The band gaps of crystals of space group I4/mcm

The following table gives the calculated band gaps of 6 crystals of space group I4/mcm. The calculations were carried out with SCAN in GPAW. Relaxation of the crystal structures had been carried out with r2SCAN before the present calculations were made. It should be borne in mind that the mean atomic mass is determined by the chemical formula alone and was not calculated.

| crystal | mean atomic mass (u) | band gap (eV) |
|---|---|---|
| Hf2Ge | 143.2 | 0.0 |
| KPb2Br5 | 106.6 | 3.2 |
| Al2Cu | 39.2 | 0.0 |
| KSn2Br5 | 84.5 | 2.5 |
| KGe2Br5 | 73.0 | 2.2 |
| YTlSe2 | 112.8 | 1.7 |

The values of the mean atomic mass are scattered without apparent order when they are set against the band gap.